### Electron affinity, ionisation energy and band gap of films that contain oxygen: calculated values

Using CP2K and PBE+D4, we determined the electron affinity, ionisation energy and band gap of 7 films that contain oxygen. The table summarizes these results. The geometries were taken from an earlier relaxation with PBEsol.

```
crystal,crystal structure,film,electron affinity (eV),ionisation energy (eV),band gap (eV)
CaSb2O6(11-20),P-31m,5.3 Å,5.452,7.20,1.75
Ag2O(111),Pn-3m,5.4 Å,4.671,5.38,0.71
Si2N2O(010),Cmc2_1,5.5 Å,3.752,6.39,2.63
Ca4P2O(100),I4/mmm,11.1 Å,2.695,2.88,0.18
SiO2(101),rutile,4.5 Å,2.094,7.80,5.71
KLaC2O6(010),Cm,7.8 Å,2.018,6.36,4.34
AlBiO3(11-20),R3c,5.4 Å,2.008,4.33,2.32
```

The band gap tended to rise with the ionisation energy. One deviation concerned CaSb2O6(11-20) and KLaC2O6(010). Although CaSb2O6(11-20) had the higher ionisation energy, with 7.20 eV against 6.36 eV, its band gap (1.75 eV) was smaller than that of KLaC2O6(010) (4.34 eV). The extremes of the band gap were 5.71 eV for SiO2(101) and 0.18 eV for Ca4P2O(100).